A table of transverse speed of sound and minimum optical phonon frequency for crystals that contain nitrogen

Each row is one of 9 crystals that contain nitrogen, with its transverse speed of sound and minimum optical phonon frequency as calculated with PET-OMAD-S in UPET.

```
crystal            transverse speed of sound (km/s)  min. optical phonon at Γ (cm⁻¹)
HgGeAsN (P3m1)                                  2.0                             48.0
Hf4Mo2CN5 (P-3m1)                               3.2                             53.0
ZrTiMoN3 (I4mm)                                 3.5                             71.1
Sc2AlIn2N5 (R-3m)                               4.3                             90.8
ZrHf3TiN5 (Imm2)                                3.6                            102.1
Sc4GaInN6 (C2/m)                                4.7                            112.5
ZrHf2C2N (P3m1)                                 3.8                            112.8
TaNbVN3 (P3m1)                                  4.5                            142.3
HfTi3C2N2 (Pmm2)                                4.8                            164.6
```

On the whole, minimum optical phonon frequency and transverse speed of sound go up together, in the sense that crystals whose minimum optical phonon frequency is higher mostly have a higher transverse speed of sound. Not every pair fits. With 102.1 cm⁻¹, ZrHf3TiN5 has a higher minimum optical phonon frequency than Sc2AlIn2N5 (90.8 cm⁻¹), and still its transverse speed of sound of 3.6 km/s is lower than that of Sc2AlIn2N5, 4.3 km/s. Nothing in the table has a minimum optical phonon frequency above that of HfTi3C2N2, 164.6 cm⁻¹, or below that of HgGeAsN, 48.0 cm⁻¹.